**Calculated static permittivity, birefringence and density of crystals that contain sodium**

This table contains calculated values of static permittivity, birefringence and density for 13 crystals that contain sodium. All calculations were done in VASP 6.6.1 using PBEsol.

\begin{tabular}{lrrrr}
\hline
crystal & structure & static relative permittivity & birefringence, extraordinary less ordinary index & density (g/cm³) \\
\hline
NaN3 & R-3m & 4.9 & 0.43 & 1.85 \\
K2NaCl3 & P-3m1 & 5.7 & 0.01 & 2.09 \\
NaI & rock salt & 7.2 & 0.00 & 3.81 \\
Na3CaYTe4 & P-43m & 8.1 & 0.00 & 3.49 \\
Na4Br3Cl & Pm-3m & 7.3 & 0.00 & 3.06 \\
Cs2NaLuCl6 & Fm-3m & 9.3 & 0.00 & 3.80 \\
K2NaAlH6 & Fm-3m & 8.3 & 0.00 & 1.73 \\
Na3AgBr4 & Pm-3m & 9.9 & 0.00 & 4.15 \\
NaLi3I4 & Pm-3m & 17.9 & 0.00 & 4.13 \\
Na5BrCl4 & R-3m & 6.1 & 0.00 & 2.47 \\
NaLaTi2O6 & P4/mmm & 561.9 & -0.02 & 5.08 \\
KNaNb2O6 & R3m & 61.7 & -0.09 & 4.54 \\
Na2MgS2 & P-4m2 & 6.8 & -0.10 & 1.82 \\
\hline
\end{tabular}

With 5.08 g/cm³, NaLaTi2O6 has the highest density in the table, while K2NaAlH6 has the lowest, 1.73 g/cm³. There is a tendency for the density to be higher in crystals whose static permittivity is higher. K2NaAlH6 has a higher static permittivity than Na5BrCl4 (8.3 against 6.1), but its density is lower (1.73 g/cm³ against 2.47 g/cm³). Calculations of this kind do not show whether all of these crystals can be made. Some of them exist only on paper.